**Calculated volume per atom, density and lattice parameter b across crystals of space group P2_1/m that contain nitrogen**

The table below collects the calculated volume per atom, density and lattice parameter b of 8 crystals of space group P2_1/m that contain nitrogen, obtained with PET-MAD-S 1.6+D3(BJ) in UPET 0.3.1.

| crystal | volume per atom (Å³) | density (g/cm³) | b (Å) |
|---|---|---|---|
| HfTiN2Cl2 | 18.05 | 4.987 | 3.3694 |
| GeSn2N4 | 15.13 | 5.739 | 3.3015 |
| Hf2GeN4 | 14.52 | 7.932 | 3.3515 |
| Ge2SnN4 | 13.63 | 5.568 | 3.1782 |
| HfSiGeN4 | 12.76 | 6.231 | 3.1132 |
| ZrSi2N4 | 12.35 | 3.908 | 3.0555 |
| Sc2InN3 | 11.60 | 5.885 | 3.2122 |
| Si2GeN4 | 10.91 | 4.018 | 2.9511 |

Between Si2GeN4 and HfTiN2Cl2 lies the full spread in lattice parameter b, from 2.9511 Å to 3.3694 Å. Crystals with a larger lattice parameter b mostly have a larger volume per atom as well. For Sc2InN3, the lattice parameter b of 3.2122 Å exceeds the 3.1132 Å of HfSiGeN4, yet its volume per atom is smaller, 11.60 Å³ against 12.76 Å³, contrary to the trend. Averaged over the 3 crystals that contain silicon, the lattice parameter b comes to 3.0399 Å, while the others average 3.2826 Å.